The table below lists 11 crystals of space group P3m1 together with their longitudinal speed of sound, transverse speed of sound and mean nearest-neighbour distance, all of which were calculated with MACE-MPA-0+D3(BJ) in MACE 0.3.16.

```
crystal     longitudinal speed of sound (km/s)  transverse speed of sound (km/s)  mean nearest-neighbour distance (Å)
ZnHgSe2                                    3.3                              1.47                                 2.54
Cd4Hg2SeS5                                 3.5                              1.44                                 2.56
MgZnCdTe3                                  3.5                              1.64                                 2.73
ZnHgS2                                     3.8                              1.73                                 2.41
MgBeHg2S4                                  3.9                              1.67                                 2.34
Zn2Cd4SeS5                                 4.0                              1.75                                 2.45
Ga6As5N                                    4.6                              2.30                                 2.33
GaBP2                                      6.6                              3.52                                 2.06
GaAlP2                                     6.8                              3.64                                 2.36
InSiCN                                     7.0                              3.77                                 1.90
AlBN2                                     11.0                              6.28                                 1.63
```

The two ends of the table in longitudinal speed of sound are AlBN2, with 11.0 km/s, and ZnHgSe2, with 3.3 km/s, the former having the highest longitudinal speed of sound and the latter the lowest longitudinal speed of sound. A general trend links the two properties, in that a higher transverse speed of sound usually comes with a higher longitudinal speed of sound.

ZnHgSe2 and Cd4Hg2SeS5 run against this tendency. ZnHgSe2 has the higher transverse speed of sound (1.47 km/s against 1.44 km/s), while its longitudinal speed of sound of 3.3 km/s is lower than the 3.5 km/s of Cd4Hg2SeS5. Grouping the table in two, the 3 crystals that contain nitrogen reach a mean longitudinal speed of sound of 7.5 km/s, and the other crystals one of 4.4 km/s.

Whether all of these crystals can be made is not something calculations of this kind can show, and a number of them exist only on paper.